Calculated lattice parameter a and formation energy of crystals of space group P4mm that contain oxygen

We calculate the lattice parameter a and formation energy of 9 crystals of space group P4mm that contain oxygen with rev-vdW-DF2, using VASP, and collect the results in the table below.

```
crystal     a (Å)  formation energy (eV/atom)
CdCu2Pb3O6   3.94                       -0.94
ZnHgSn2O4    3.93                       -1.00
ZnCdPbO3     4.09                       -1.04
ZnCd2Sn3O6   4.01                       -1.13
Zn2GePbO4    3.91                       -1.14
ZnPbO2       4.01                       -1.18
Zn3Sn5O8     3.90                       -1.33
BaSnBr2O2    3.90                       -1.75
LiAlO2       3.66                       -2.38
```

In most cases, a larger lattice parameter a goes together with a higher formation energy. One departure is seen for ZnPbO2, whose lattice parameter a of 4.01 Å is larger than the 3.93 Å of ZnHgSn2O4, while its formation energy of -1.18 eV/atom is lower than the -1.00 eV/atom of ZnHgSn2O4.